**Crystals that contain gallium: band gaps**

This page collects calculated band gaps for 8 crystals that contain gallium. The calculations used PBEsol as implemented in Quantum ESPRESSO 7.5. The column for mean atomic mass is taken from the formula of each crystal rather than calculated.

```
crystal,band gap (eV),mean atomic mass (u)
GaIn6As6P (R3m),0.000,88.5
Al3Ga2Sb3As2 (R3m),0.000,73.6
AlGa6As7 (R3m),0.536,69.3
AlGaNiRu (P4mm),0.000,64.1
Al2Ga2Bi2S9 (Pbam),1.165,60.0
Y3GaN4 (Pm-3m),0.000,49.1
Y2Al4GaInN8 (C2/m),0.822,36.4
Sc2Al2GaN5 (Imm2),2.482,28.4
```

Sorting by band gap roughly reverses the order by mean atomic mass: a larger band gap mostly goes with a lower mean atomic mass. An exception appears with AlGa6As7, whose band gap of 0.536 eV exceeds that of Y3GaN4 (0.000 eV). Its mean atomic mass, 69.3 u, is nevertheless higher than that of Y3GaN4, 49.1 u. The mean band gap is 1.101 eV for the 3 crystals that contain nitrogen and 0.340 eV for all others.